Values of effective electron mass and band gap were calculated for 8 crystals of space group I-4 using PBE in SIESTA and are tabulated here. All structures had previously been relaxed with r2SCAN. The column for mean atomic mass is derived from the formula of each crystal and involves no calculation.

| crystal | mean atomic mass (u) | electron mass (mₑ) | band gap (eV) |
|---|---|---|---|
| ScBiO4 | 52.99 | 2.5 | 2.2 |
| HfSi5N8 | 30.78 | 0.8 | 3.4 |
| NaScW2O8 | 46.97 | 2.1 | 3.2 |
| GaInHgSe4 | 100.15 | 0.1 | 1.0 |
| Ga2HgSe4 | 93.70 | 0.1 | 1.2 |
| In2HgSe4 | 106.59 | 0.1 | 0.8 |
| HfGe5N8 | 46.69 | 0.2 | 1.5 |
| NaInW2O8 | 52.79 | 0.8 | 2.0 |

At 3.4 eV, the band gap of HfSi5N8 is the largest in the set. The band gap of In2HgSe4, 0.8 eV, is the smallest. In general, a larger band gap goes with a larger effective electron mass in this table. One exception is HfSi5N8 compared with ScBiO4. Its band gap of 3.4 eV exceeds the 2.2 eV of ScBiO4, while its effective electron mass of 0.8 mₑ is smaller than the 2.5 mₑ of ScBiO4. Of the crystals listed, 3 contain selenium. Their mean band gap is 1.0 eV, while the others average 2.5 eV.

Some of these crystals exist only on paper. Calculations of this kind do not tell whether all of them can be made.